Here you will find 7 crystals of three elements, each with its density of states near the Fermi level, density and formation energy as calculated in VASP at the PBEsol level.

| crystal | DOS within 0.2 eV of the Fermi level (states/eV per atom) | density (g/cm³) | formation energy (eV/atom) |
|---|---|---|---|
| Ba3Hf3Al2 (P-4m2) | 1.238 | 7.48 | 0.423 |
| AlP3N4 (P-43m) | 0.325 | 3.26 | 0.467 |
| AgAu2Pt (F-43m) | 0.324 | 17.65 | 0.057 |
| LiAg2O6 (P321) | 0.805 | 5.69 | 0.143 |
| Pb2IN (R-3m) | 0.152 | 9.26 | 0.063 |
| TaPt2Te6 (C2/m) | 0.508 | 9.57 | −0.273 |
| Cu6AgPt (P-6m2) | 0.299 | 11.35 | −0.034 |

The highest formation energy belongs to AlP3N4, and the lowest to TaPt2Te6. In general, where the density is higher, the formation energy is lower, with some exceptions. AgAu2Pt does not fit this tendency. Its density is higher than that of TaPt2Te6 (17.65 g/cm³ against 9.57 g/cm³), yet its formation energy is higher (0.057 eV/atom against −0.273 eV/atom). Averaged over the 3 crystals that contain platinum, the formation energy is −0.083 eV/atom. For the rest it is 0.274 eV/atom.